Calculated minimum direct gaps of crystals of space group P-4m2

For 7 crystals of space group P-4m2, the minimum direct gaps were computed with G0W0@PBE. The program used was ABINIT. The table summarises the results. The geometry of each crystal was fixed in advance by a relaxation with r2SCAN. The column of mean atomic masses requires no calculation of this kind, since it is determined by the formula alone.

| crystal | mean atomic mass (u) | minimum direct gap (eV) |
|---|---|---|
| TaAlO4 | 45.32 | 4.7 |
| ScTaO4 | 48.32 | 4.3 |
| YTaO4 | 55.64 | 4.2 |
| NbAlO4 | 30.65 | 3.5 |
| ScNbO4 | 33.64 | 3.2 |
| AlBP2 | 24.93 | 1.7 |
| SiGe3 | 61.49 | 1.0 |

We find no clear connection between minimum direct gap and mean atomic mass among these crystals.